The table covers 9 crystals of space group Pm. Its columns give the Poisson's ratios, computed with MACE-MPA-0 in MACE. Bear in mind that the mean atomic mass is not a computed value. The formula fixes it.

| crystal | Poisson's ratio | mean atomic mass (u) |
|---|---|---|
| Cu2Ag10Sn3Sb | 0.39 | 105.2 |
| CoPtIr2Si4 | 0.30 | 93.8 |
| TaNbC2 | 0.36 | 74.5 |
| Ni2Ru2Si3Ge | 0.27 | 59.6 |
| Hf2WMoO10 | 0.29 | 56.9 |
| Co2Ni2Si3Ge | 0.30 | 49.0 |
| MgZn2CdO4 | 0.37 | 41.4 |
| TiTaV2O8 | 0.38 | 38.2 |
| ZrTiNb2O8 | 0.31 | 37.7 |

The Poisson's ratio ranges from 0.27 for Ni2Ru2Si3Ge to 0.39 for Cu2Ag10Sn3Sb. There is no clear link between Poisson's ratio and mean atomic mass in this table. 3 crystals in the table contain silicon. Their mean Poisson's ratio is 0.29. The rest average 0.35.